Results for crystals that contain fluorine: formation energy, refractive index and minimum direct gap

This section reports formation energy, refractive index and minimum direct gap of 9 crystals that contain fluorine, computed with r2SCAN in the unnamed plane-wave code.

\begin{tabular}{lrrr}
\hline
crystal & formation energy (eV/atom) & long-wavelength refractive index & minimum direct gap (eV) \\
\hline
CaSnF6 (Fm-3m) & -3.3193 & 1.36 & 6.67 \\
NaMgF3 (cubic perovskite) & -3.4616 & 1.37 & 7.52 \\
LiF (rock salt) & -3.1725 & 1.41 & 10.33 \\
RbF (rock salt) & -2.8765 & 1.43 & 6.47 \\
ThRb2F6 (P-62m) & -3.8801 & 1.51 & 7.20 \\
KCaCO3F (P-6m2) & -2.6353 & 1.53 & 4.98 \\
Cs2YAgF6 (Fm-3m) & -3.2246 & 1.55 & 4.12 \\
ZrIn2F6 (C2/m) & -3.0436 & 1.79 & 3.33 \\
Sr2Cu2SeSF2 (P4mm) & -2.2874 & 2.26 & 1.89 \\
\hline
\end{tabular}

In this table the formation energy is highest for Sr2Cu2SeSF2 and lowest for ThRb2F6, with values of -2.2874 eV/atom and -3.8801 eV/atom. Crystals with a higher formation energy tend to have a smaller minimum direct gap, though not in every case.

The tendency does not hold for LiF compared with CaSnF6. With a higher formation energy (-3.1725 eV/atom, against -3.3193 eV/atom for CaSnF6), LiF has a larger minimum direct gap, 10.33 eV against 6.67 eV. With almost equal formation energies, -3.1725 eV/atom for LiF and -3.2246 eV/atom for Cs2YAgF6, the two crystals differ clearly in minimum direct gap, at 10.33 eV and 4.12 eV.